# Calculated mean nearest-neighbour distance and formation energy for crystals that contain indium

We calculated the mean nearest-neighbour distance and formation energy of 14 crystals that contain indium with PET-OMat-S, using UPET, and collect the values below.

```
crystal               mean nearest-neighbour distance (Å)  formation energy (eV/atom)
Ga2In6Te7S (Amm2)                                  2.8739                      −0.320
In2PN (P-3m1)                                      2.5215                       0.413
AlIn2B2P5 (R3m)                                    2.1770                       0.005
In3Sb2N (P3m1)                                     2.5330                       0.241
AlIn3P4 (I2_12_12_1)                               2.4838                      −0.326
AgInTe2 (P-4m2)                                    2.8182                      −0.295
Ga2In2Te3Se (Fmm2)                                 2.7744                      −0.353
ScInS3 (Cm)                                        2.5283                      −1.169
InAg3 (C2/m)                                       2.8888                      −0.016
Cs2InBiBr6 (Fm-3m)                                 3.1776                      −1.336
HfInFeCo (F-43m)                                   2.6974                      −0.177
AlInSe3 (P6_3/mmc)                                 2.5873                      −0.554
MnInCu2 (Heusler)                                  2.6773                       0.063
YSc6InN8 (C2/m)                                    2.2544                      −1.628
```

The mean nearest-neighbour distance is largest for Cs2InBiBr6 at 3.1776 Å and smallest for AlIn2B2P5 at 2.1770 Å. We find no clear link between the mean nearest-neighbour distance and the formation energy for this set of crystals. In3Sb2N and ScInS3 nearly match in mean nearest-neighbour distance (2.5330 Å and 2.5283 Å). In formation energy they are clearly apart, with 0.241 eV/atom for In3Sb2N and −1.169 eV/atom for ScInS3.

It remains open from these calculations whether all of the crystals can be made, since some exist only on paper.